The table lists 11 point defects in crystals that contain titanium. For each, the maximum shift of a host atom and outward shift of the neighbours come from PET-OMat-S calculations run in UPET 0.3.1.

| crystal | crystal structure | defect | max. shift of a host atom (Å) | mean outward shift of neighbours (Å) |
|---|---|---|---|---|
| TiSi5C6 | P3m1 | Si vacancy (site 2 of 5), cell of 47 atoms | 0.25 | 0.240 |
| ThTi2O6 | C2/c | Th-on-Ti antisite, cell of 36 atoms | 0.52 | 0.212 |
| TiTaNbC3 | I4mm | C vacancy (next to 1 Nb, 1 Ta and 4 Ti), cell of 29 atoms | 0.16 | 0.124 |
| HfTi3CN3 | R3m | Hf vacancy, +4.5% biaxial strain in the (0001) plane, cell of 31 atoms | 0.11 | 0.101 |
| HfTi2N3 | P-3m1 | Hf vacancy, cell of 23 atoms | 0.10 | 0.073 |
| Ti3WC4 | R-3m | C vacancy (next to 3 Ti and 3 W), cell of 31 atoms | 0.06 | 0.058 |
| HfTiN2 | P4/mmm | N vacancy (next to 4 Hf and 2 Ti), cell of 31 atoms | 0.06 | 0.033 |
| TiW7 | P2/m | W-on-Ti antisite, cell of 32 atoms | 0.02 | -0.011 |
| Ti3Sn | Cu3Au type | Sn vacancy, cell of 31 atoms | 0.02 | -0.016 |
| TiWSi2 | Pmm2 | W vacancy, cell of 31 atoms | 0.09 | -0.021 |
| TiCoNiSi6 | P3m1 | Ti vacancy, cell of 35 atoms | 0.09 | -0.071 |

The outward shift of the neighbours is largest for the Si vacancy in TiSi5C6 (0.240 Å) and smallest for the Ti vacancy in TiCoNiSi6 (-0.071 Å). In most cases, the crystal with the larger maximum shift of a host atom also has the larger outward shift of the neighbours. Not every pair follows the tendency. The Ti vacancy in TiCoNiSi6 has a larger maximum shift of a host atom than the W-on-Ti antisite in TiW7 (0.09 Å against 0.02 Å), yet its outward shift of the neighbours of -0.071 Å is smaller than the -0.011 Å of the W-on-Ti antisite in TiW7.